The ionisation energy, electron affinity and band gap of films that contain nitrogen

This table covers 6 films that contain nitrogen. Its columns show the ionisation energy, electron affinity and band gap. Each value is the result of a calculation with PBE, done in CP2K 2026.2. The crystal structures were relaxed beforehand with a different method, PBEsol.

| crystal | crystal structure | film | ionisation energy (eV) | electron affinity (eV) | band gap (eV) |
|---|---|---|---|---|---|
| Sc3Al2N5(100) | C2/m | 13.3 Å | 4.96 | 4.643 | 0.3 |
| AlIn2N3(010) | Imm2 | 10.2 Å | 5.07 | 4.368 | 0.7 |
| SiGeN2O(100) | P2_1 | 4.8 Å | 7.05 | 4.253 | 2.8 |
| GaN(110) | zinc blende | 9.6 Å | 5.79 | 4.188 | 1.6 |
| YScInN3(110) | I4mm | 7.0 Å | 3.70 | 2.799 | 0.9 |
| BN(11-20) | wurtzite | 5.1 Å | 6.57 | 2.633 | 3.9 |

At the top for electron affinity stands Sc3Al2N5(100), with 4.643 eV. At the bottom stands BN(11-20), with 2.633 eV. As a rule, the band gap goes down as the electron affinity goes up. It is a tendency, not a law. SiGeN2O(100) and YScInN3(110) go against the trend. The electron affinity is 4.253 eV for SiGeN2O(100) and 2.799 eV for YScInN3(110). But the band gap is 2.8 eV for SiGeN2O(100) and 0.9 eV for YScInN3(110), so it is larger for SiGeN2O(100).